The table lists the Young's modulus, Debye temperature and bulk modulus of 15 crystals of space group Cmcm. All values were calculated with MACE-MPA-0 in MACE.

| crystal | Young's modulus (GPa) | elastic Debye temperature (K) | bulk modulus (GPa) |
|---|---|---|---|
| Ta2NbC3 | 520.9 | 610.55 | 368.16 |
| Mo3B | 247.7 | 441.67 | 284.98 |
| Mn3B | 329.8 | 646.25 | 224.63 |
| YSc2N3 | 342.7 | 768.96 | 186.84 |
| YRe2SiB | 162.0 | 320.68 | 171.84 |
| ZrAl2O5 | 187.7 | 622.12 | 153.17 |
| HfSi2 | 269.8 | 485.08 | 153.09 |
| BaCaZr2O6 | 199.2 | 525.93 | 147.52 |
| CdIrO3 | 109.4 | 295.31 | 141.57 |
| Y2ZrO5 | 121.7 | 419.25 | 138.04 |
| NiCu2Sn | 117.1 | 304.41 | 123.39 |
| VZnO3 | 67.4 | 350.71 | 108.16 |
| EuRh2SiAs | 120.7 | 298.93 | 87.52 |
| BaMgSO | 76.6 | 324.41 | 54.08 |
| CsAgO | 20.1 | 135.59 | 22.76 |

Ta2NbC3 has the highest Young's modulus here, 520.9 GPa. CsAgO has the lowest, 20.1 GPa. Crystals with a higher Young's modulus mostly have a higher bulk modulus as well. This is a tendency, not a strict rule. YSc2N3 and Mo3B do not fit the tendency. YSc2N3 has a higher Young's modulus (342.7 GPa, against 247.7 GPa for Mo3B). Its bulk modulus is lower all the same (186.84 GPa, against 284.98 GPa).